### Band gap, electronic permittivity and birefringence of crystals that contain rubidium

Below are the calculated band gap, electronic permittivity and birefringence of 9 crystals that contain rubidium. The calculations used r2SCAN+D4 as implemented in the unnamed plane-wave code.

```
crystal                    band gap (eV)  electronic relative permittivity  birefringence, extraordinary less ordinary index
RbPF6 (R-3)                         8.66                             1.906                                            0.0116
RbMgF3 (cubic perovskite)           8.36                             2.149                                            0.0000
RbAsF6 (R-3)                        6.69                             1.990                                            0.0113
RbCl (rock salt)                    5.59                             2.255                                            0.0000
Rb4Br3Cl (Im-3m)                    5.04                             2.702                                            0.0000
RbZnF3 (cubic perovskite)           4.68                             2.400                                            0.0000
RbBrO3 (R3m)                        4.34                             2.783                                           -0.1347
RbCdF3 (cubic perovskite)           3.96                             2.305                                            0.0000
Rb2IBrO6 (R3m)                      3.75                             3.027                                           -0.1334
```

Crystals with a larger band gap tend to have a lower electronic permittivity, though not in every case. The tendency does not hold for Rb4Br3Cl and RbCdF3. Although the band gap of Rb4Br3Cl is larger (5.04 eV compared with 3.96 eV), its electronic permittivity of 2.702 is higher than the 2.305 of RbCdF3.